Table of bulk modulus, shear modulus and density for crystals of three elements

The following table gives calculated values of bulk modulus, shear modulus and density for 14 crystals of three elements. All calculations used PET-OMat-S and were run in UPET 0.3.1.

\begin{tabular}{lrrrr}
\hline
crystal & structure & bulk modulus (GPa) & shear modulus (GPa) & density (g/cm³) \\
\hline
Co3IrRu3 & P3m1 & 242 & 131.9 & 12.447 \\
Sc5In2N7 & C2/m & 181 & 117.0 & 5.484 \\
PrRh3C2 & P6/mmm & 212 & 87.7 & 9.928 \\
Mn2Fe3Co3 & R-3m & 161 & 85.4 & 8.237 \\
Co8Si7Ge & Pm & 176 & 82.7 & 6.452 \\
Ta8Ni3Pt & Ibam & 212 & 79.5 & 15.563 \\
NbCr2Ga & Ama2 & 148 & 66.8 & 7.880 \\
ZrPtGe & half-Heusler & 141 & 56.5 & 9.983 \\
Ni2SiGe & Pmn2\_1 & 148 & 56.3 & 7.037 \\
Al3Sb2P & Imm2 & 57 & 33.1 & 3.687 \\
Ba2MnO3 & C2/c & 65 & 30.4 & 5.514 \\
LiCdCu6 & P4/mmm & 102 & 27.8 & 8.013 \\
Ni3Bi3S8 & R-3m & 65 & 21.8 & 5.942 \\
SiSn2Pb5 & P3m1 & 31 & 8.0 & 7.030 \\
\hline
\end{tabular}

The bulk modulus ranges from 31 GPa for SiSn2Pb5 to 242 GPa for Co3IrRu3. The bulk modulus and the shear modulus tend to rise together: where the bulk modulus is higher, the shear modulus is usually higher too. An exception: Ta8Ni3Pt has a higher bulk modulus than Mn2Fe3Co3 (212 GPa and 161 GPa), but the shear modulus of Ta8Ni3Pt, 79.5 GPa, is lower than that of Mn2Fe3Co3, 85.4 GPa. Likewise, LiCdCu6 has a higher bulk modulus than Al3Sb2P, 102 GPa against 57 GPa, while the shear modulus of LiCdCu6 is lower than that of Al3Sb2P, 27.8 GPa against 33.1 GPa. The mean bulk modulus is 193 GPa over the 3 crystals that contain cobalt and 124 GPa over the rest.